**Computed mean nearest-neighbour distance and surface energy in films with (101) faces**

The table below lists the mean nearest-neighbour distance and surface energy of 6 films with (101) faces. I calculated all values with rigid-ion Morse in LAMMPS.

| crystal | crystal structure | film | mean nearest-neighbour distance (Å) | surface energy (J/m²) |
|---|---|---|---|---|
| ZrSiO4(101) | I4_1/a | 12.9 Å | 1.709 | 2.3 |
| ZrGeO4(101) | I4_1/a | 13.3 Å | 1.801 | 2.2 |
| GeO2(101) | rutile | 4.8 Å | 1.764 | 2.0 |
| SnO2(101) | rutile | 5.3 Å | 1.978 | 2.0 |
| Sr3Al2O6(101) | I4/mmm | 3.7 Å | 1.984 | 1.0 |
| Ba3Sc2O6(101) | I4/mmm | 4.0 Å | 2.231 | 0.9 |

In most cases, the crystals whose surface energy is higher are those whose mean nearest-neighbour distance is smaller. Not every pair fits. The mean nearest-neighbour distance of ZrGeO4(101) is larger than that of GeO2(101) (1.801 Å against 1.764 Å), although the surface energy of ZrGeO4(101) is higher (2.2 J/m² against 2.0 J/m²). The surface energy ranges from 0.9 J/m² for Ba3Sc2O6(101) up to 2.3 J/m² for ZrSiO4(101).